Density, volume per atom and formation energy for a set of crystals that contain chlorine

The table lists the density, volume per atom and formation energy of 11 crystals that contain chlorine, calculated with PET-OMAD-S in UPET. The mean atomic mass is not a calculated quantity. It follows directly from the chemical formula.

\begin{tabular}{lrrrr}
\hline
crystal & density (g/cm³) & mean atomic mass (u) & volume per atom (Å³) & formation energy (eV/atom) \\
\hline
NaAuCl2 (Amm2) & 5.61 & 73 & 21.53 & -0.77 \\
Cu2HgCl4 (I-42m) & 4.78 & 67 & 23.31 & -0.51 \\
Mg4PCl5 (P-62m) & 2.10 & 31 & 24.14 & -1.48 \\
K2WCl6 (Fm-3m) & 3.48 & 53 & 25.15 & -1.36 \\
Mg2CdBiCl3 (P4/mmm) & 4.49 & 68 & 25.17 & -0.94 \\
Tl2SnCl6 (Fm-3m) & 5.10 & 82 & 26.80 & -1.04 \\
K3AgCl4 (Pm-3m) & 2.80 & 46 & 27.21 & -1.53 \\
Cs2Ge2Br3Cl3 (P-4m2) & 4.11 & 76 & 30.57 & -1.31 \\
K3Sb2Cl9 (P321) & 2.51 & 49 & 32.16 & -1.39 \\
Cd2BiCl (R3m) & 5.73 & 117 & 33.98 & -0.18 \\
CsRbCl2 (P-3m1) & 3.18 & 72 & 37.72 & -1.96 \\
\hline
\end{tabular}

The data show a general trend of formation energy rising with density. For CsRbCl2 and Mg4PCl5 the trend does not hold: CsRbCl2 has the higher density (3.18 g/cm³, 2.10 g/cm³ for Mg4PCl5), and its formation energy of -1.96 eV/atom is lower than the -1.48 eV/atom of Mg4PCl5. Among the listed crystals, density is highest for Cd2BiCl (5.73 g/cm³) and lowest for Mg4PCl5 (2.10 g/cm³).